# Point defects in crystals that contain vanadium: maximum atomic spin moment and density of states near the Fermi level

This table covers 21 point defects in crystals that contain vanadium and gives maximum atomic spin moment and density of states near the Fermi level for each. The values come from PBE+D3(BJ) calculations run in VASP 6.6.1.

| crystal | crystal structure | defect | max. spin moment of an atom (μB) | DOS within 0.4 eV of the Fermi level (states/eV per atom) |
|---|---|---|---|---|
| V2SeS3 | P3m1 | 8.33% Br | 0.75 | 0.6 |
| VWSeS3 | P3m1 | As-doped, cell of 24 atoms | 0.67 | 0.5 |
| VMoTe2S2 | P-6m2 | 12.5% Cl | 0.67 | 0.6 |
| NbVS4 | P-6m2 | Ti-doped, cell of 24 atoms | 0.87 | 0.6 |
| VBiS4 | P-6m2 | Sn-doped, cell of 24 atoms | 0.62 | 0.7 |
| TaVSe4 | P-6m2 | Se vacancy (next to 3 V), cell of 23 atoms | 0.00 | 0.6 |
| V2W2TeS7 | P3m1 | 4.76% P | 0.75 | 0.5 |
| VWSe2S2 | P3m1 | 25% As | 0.73 | 0.5 |
| TaVS4 | P-6m2 | Cr-doped, cell of 24 atoms | 1.29 | 0.5 |
| ZrVS4 | P-6m2 | As-doped, +1% biaxial strain in the (0001) plane, cell of 24 atoms | 0.79 | 0.6 |
| ScVSe2S2 | P3m1 | S-on-Se antisite (next to 3 Sc), cell of 24 atoms | 0.88 | 0.5 |
| Nb3VSe8 | P3m1 | Nb vacancy (site 3 of 3), cell of 35 atoms | 0.91 | 0.6 |
| V2W2SeS7 | Pm | Fe-doped, cell of 24 atoms | 0.49 | 0.4 |
| VS2 | CdI2 type | 12.5% Sb | 0.70 | 0.6 |
| VSbS4 | P-6m2 | Hg-doped, cell of 24 atoms | 0.49 | 0.6 |
| Ti2VSe2S4 | P3m1 | Sb-doped, cell of 36 atoms | 1.09 | 0.5 |
| NbVSe4 | P-6m2 | Ge-doped, cell of 24 atoms | 0.87 | 0.6 |
| VSbSe4 | P-6m2 | W-doped, cell of 24 atoms | 0.73 | 0.5 |
| VMoSeS3 | P3m1 | Ga-doped, cell of 24 atoms | 0.55 | 0.4 |
| VSnSe4 | P2/m | Cu interstitial, cell of 25 atoms | 1.24 | 0.5 |
| NbVW2S8 | Pmm2 | S vacancy (site 3 of 4), cell of 23 atoms | 0.71 | 0.4 |

Maximum atomic spin moment and density of states near the Fermi level show no clear relation in this table. No crystal in the table exceeds Cr-doped TaVS4 in maximum atomic spin moment, at 1.29 μB. None falls below the Se vacancy in TaVSe4, at 0.00 μB.